These are calculated values, not measured ones: Poisson's ratio, longitudinal speed of sound, mean nearest-neighbour distance and density for 15 crystals that contain fluorine, computed with SevenNet-0+D3(BJ) using SevenNet 0.13.0.

| crystal | Poisson's ratio | longitudinal speed of sound (km/s) | mean nearest-neighbour distance (Å) | density (g/cm³) |
|---|---|---|---|---|
| NaLi7F8 (Fm-3m) | 0.2313 | 6.49 | 2.0176 | 2.70 |
| Li3Cl2F (I4/mmm) | 0.2098 | 5.47 | 2.1316 | 2.21 |
| BaSrCa2F8 (P2/m) | 0.3295 | 5.19 | 2.4133 | 3.96 |
| BaLiF3 (cubic perovskite) | 0.2604 | 4.81 | 2.1761 | 5.15 |
| BaSrF4 (Imma) | 0.3180 | 4.54 | 2.5702 | 4.50 |
| BaSrF4 (Fd-3m) | 0.3274 | 4.53 | 2.5822 | 4.49 |
| SrZnNF (P4/nmm) | 0.3148 | 4.45 | 2.2816 | 5.51 |
| BaLiGaF6 (P-31c) | 0.3167 | 4.35 | 2.0162 | 4.05 |
| LiLuF4 (P2/c) | 0.3971 | 4.31 | 1.9725 | 6.33 |
| RbKMnF4 (I4mm) | 0.2928 | 4.31 | 2.2842 | 3.45 |
| CsCdCO3F (P-6m2) | 0.3707 | 4.06 | 1.8525 | 4.83 |
| Cd2HgF6 (C2/m) | 0.4142 | 3.83 | 2.3565 | 7.20 |
| Cd2HgF6 (C2/c) | 0.4189 | 3.81 | 2.3584 | 7.20 |
| K2PdF6 (Fm-3m) | 0.3261 | 3.39 | 2.1670 | 3.46 |
| RbBF4 (Cmcm) | 0.3762 | 2.82 | 1.6521 | 2.65 |

There is a tendency for the Poisson's ratio to be lower where the longitudinal speed of sound is higher. An exception to this is BaSrCa2F8 compared with RbKMnF4. Its longitudinal speed of sound is higher (5.19 km/s against 4.31 km/s), and still its Poisson's ratio (0.3295) is higher than that of RbKMnF4 (0.2928). The same happens with LiLuF4 and K2PdF6. Although LiLuF4 has the higher longitudinal speed of sound, 4.31 km/s against 3.39 km/s, its Poisson's ratio of 0.3971 is higher than that of K2PdF6, which is 0.3261. Of all entries, NaLi7F8 has the highest longitudinal speed of sound (6.49 km/s), while the longitudinal speed of sound of RbBF4 is lowest (2.82 km/s). Split the table into the 5 crystals that contain lithium and the others: the mean longitudinal speed of sound is 5.09 km/s for the first group and 4.09 km/s for the second.